### Density of states near the Fermi level and volume per atom in a set of crystals that contain carbon

We calculated the density of states near the Fermi level and volume per atom of 8 crystals that contain carbon with PBE, using VASP 6.6.1, and the results are collected in the table.

```
crystal	structure	DOS within 0.2 eV of the Fermi level (states/eV per atom)	volume per atom (Å³)
Hf4CN3	C2/m	0.27	11.9
LiScC2	P4/nmm	0.22	10.9
Ta4NbC5	R-3m	0.35	11.2
Nb2W2C3	I4/mmm	0.53	12.1
HfTiCN	R3m	0.31	11.1
MgAg3C	Pm-3m	0.19	16.5
HfCrAlC	P6_3mc	0.48	13.8
TaNb3C4	P-6m2	0.50	13.2
```

Between the density of states near the Fermi level and the volume per atom there is no clear relation in this table. Of all the crystals listed, Nb2W2C3 has the highest density of states near the Fermi level (0.53 states/eV per atom) and MgAg3C the lowest (0.19 states/eV per atom). Among the crystals, 3 contain niobium. Their mean density of states near the Fermi level is 0.46 states/eV per atom, whereas that of the others is 0.29 states/eV per atom.